### Table of change in volume per atom, distance to the site's neighbours and density of states near the Fermi level for point defects in crystals that contain oxygen

The table lists the change in volume per atom, distance to the site's neighbours and density of states near the Fermi level of 6 point defects in crystals that contain oxygen, calculated with PBEsol in the unnamed code.

```
crystal    crystal structure                     defect  change in volume (%)  mean distance to neighbours (Å)  DOS within 0.4 eV of the Fermi level (states/eV per atom)
Sr2RuO4               I4/mmm                     25% Cl                35.730                             2.74                                                        0.6
RuO2                  rutile                     25% Zr                 6.166                             2.08                                                        0.6
Ba2TiNbO6             P4/mmm  P-doped, cell of 30 atoms                 4.170                             2.28                                                        0.2
CdO                rock salt  S-doped, cell of 32 atoms                 3.101                             2.51                                                        0.2
IrO2                  rutile                    12.5% C                 1.729                             1.92                                                        0.4
BaRuO3              P6_3/mmc  N-doped, cell of 30 atoms                 0.405                             1.89                                                        0.6
```

The distance to the site's neighbours is usually larger where the change in volume per atom is larger. The trend does not hold for RuO2 with 25% Zr and S-doped CdO, among others: RuO2 with 25% Zr has the larger change in volume per atom of the two (6.166 % against 3.101 %) but a smaller distance to the site's neighbours (2.08 Å against 2.51 Å). Grouping the crystals by whether they contain ruthenium gives a mean change in volume per atom of 14.100 % for the 3 that do and 3.000 % for the others.